Sheets that contain gallium: layer spacing and energy above the bulk

We calculated the layer spacing and energy above the bulk of 8 sheets that contain gallium with SevenNet-l3i5+D3(BJ), using SevenNet 0.13.0. The results are listed below.

| crystal | form | layer spacing (Å) | energy above the bulk (J/m²) |
|---|---|---|---|
| GaIn3S4 | 2 layers | 8.03 | 0.261 |
| GaIn3Se3S | 2 layers | 8.24 | 0.288 |
| GaTe | 2 layers | 7.26 | 0.331 |
| Ga3In3Se4S2 | 2 layers | 8.16 | 0.272 |
| Ga2SeS | 3 layers | 7.83 | 0.306 |
| GaIn5Se6 | 2 layers | 8.37 | 0.284 |
| GaGeTe | 2 layers | 11.59 | 0.331 |
| GaSe | 4 layers | 7.98 | 0.320 |

The mean energy above the bulk is 0.276 J/m² among the 4 crystals that contain indium and 0.322 J/m² among the rest. The layer spacing does not follow the energy above the bulk in any clear way here.